Elastic constant C13, bulk modulus, maximum zone-centre phonon frequency without LO shift and transverse speed of sound for a set of crystals that contain titanium

For 8 crystals that contain titanium, we calculated elastic constant C13, bulk modulus, maximum zone-centre phonon frequency without LO shift and transverse speed of sound with PET-OMat-S, using UPET 0.3.1. The results are given in the following table.

\begin{tabular}{lrrrr}
\hline
crystal & C13 (GPa) & bulk modulus (GPa) & max. phonon at Γ, no LO shift (cm⁻¹) & transverse speed of sound (km/s) \\
\hline
HfTi6N7 (I4/mmm) & 138.14 & 268 & 603 & 4.77 \\
Ti4NbCrN6 (P-3m1) & 178.23 & 254 & 567 & 4.74 \\
ZrTiN2 (P4/mmm) & 133.09 & 255 & 537 & 4.63 \\
Zr2TiTaN4 (P4/mmm) & 130.20 & 267 & 527 & 3.86 \\
NaTiNCl (R3m) & 26.19 & 68 & 430 & 3.39 \\
TiNb3Co8 (P3m1) & 115.42 & 193 & 358 & 3.21 \\
HfTi5Ga4 (P4/m) & 96.78 & 116 & 319 & 3.08 \\
TiNbAl2Ru4 (R-3m) & 148.94 & 213 & 306 & 3.36 \\
\hline
\end{tabular}

Among these crystals, HfTi6N7 has the highest maximum zone-centre phonon frequency without LO shift (603 cm⁻¹), while TiNbAl2Ru4 has the lowest (306 cm⁻¹). When the crystals are compared pairwise, the one with the higher transverse speed of sound mostly has the higher maximum zone-centre phonon frequency without LO shift too. Not every pair follows the rule. For TiNbAl2Ru4 the transverse speed of sound is 3.36 km/s and for TiNb3Co8 it is 3.21 km/s, yet the maximum zone-centre phonon frequency without LO shift of TiNbAl2Ru4 (306 cm⁻¹) is lower than that of TiNb3Co8 (358 cm⁻¹). The transverse speed of sound is almost equal for NaTiNCl (3.39 km/s) and TiNbAl2Ru4 (3.36 km/s), whereas the maximum zone-centre phonon frequency without LO shift is 430 cm⁻¹ for the former and 306 cm⁻¹ for the latter. Among the entries, 5 contain nitrogen. Their mean maximum zone-centre phonon frequency without LO shift is 533 cm⁻¹, compared with 328 cm⁻¹ for the rest.